# Density and formation energy of crystals that contain tellurium

Using VASP 6.6.1 with r2SCAN+rVV10, we calculated the density and formation energy for 8 crystals that contain tellurium. The table shows what came out.

| crystal | structure | density (g/cm³) | formation energy (eV/atom) |
|---|---|---|---|
| NbW3Te8 | Pmm2 | 8.816 | -0.188 |
| Bi4Te3 | R-3m | 8.259 | -0.191 |
| CdPbTe2 | P-6m2 | 5.768 | -0.233 |
| Mo2Te3S | Cm | 6.994 | -0.461 |
| Ti2Te2C | I4/mmm | 5.314 | -0.588 |
| Zr3WTe7Se | Pm | 6.740 | -0.748 |
| Mo4TeS7 | R3m | 5.297 | -0.951 |
| Na2Mg3Te4 | P-43m | 3.484 | -0.976 |

The highest density belongs to NbW3Te8 (8.816 g/cm³). The lowest density belongs to Na2Mg3Te4 (3.484 g/cm³). On the whole, the density goes up with the formation energy: where the formation energy is higher, the density tends to be higher too. CdPbTe2 and Mo2Te3S go against this. Although CdPbTe2 has the higher formation energy of the two, -0.233 eV/atom against -0.461 eV/atom, its density is lower, 5.768 g/cm³ against 6.994 g/cm³.